## Surface energy and density of states near the Fermi level across films with (100) faces

What follows is a table of 11 films with (100) faces. The surface energy and density of states near the Fermi level in it were calculated at the PBE level with GPAW.

```
crystal,crystal structure,film,surface energy (J/m²),DOS within 0.2 eV of the Fermi level (states/eV per atom)
Ti6CN5(100),C2/m,9.0 Å,2.6,0.4
OsB2(100),Pmmn,5.8 Å,2.4,0.3
WMoSi4(100),C2/m,15.8 Å,2.4,0.3
ZrNiRuSi2(100),I-4m2,7.7 Å,2.3,0.8
NiSi(100),Pnma,5.1 Å,2.1,0.7
NiPdSiGe(100),Pmn2_1,6.7 Å,1.3,0.4
Pd4S(100),P-42_1c,10.4 Å,1.2,0.9
CuAu3Sn4(100),C2/m,16.5 Å,0.8,0.5
Al6Co(100),C2/m,12.9 Å,0.7,0.4
Al2Cd(100),I4/mmm,6.1 Å,0.7,0.5
LaCuSbO(100),P4/nmm,6.1 Å,0.6,0.1
```

Of all the entries, LaCuSbO(100) has the lowest surface energy (0.6 J/m²), while Ti6CN5(100) has the highest (2.6 J/m²). There is no clear trend linking surface energy and density of states near the Fermi level among the entries here. Among the 4 crystals that contain silicon, the mean surface energy is 2.0 J/m². The remaining crystals give 1.3 J/m².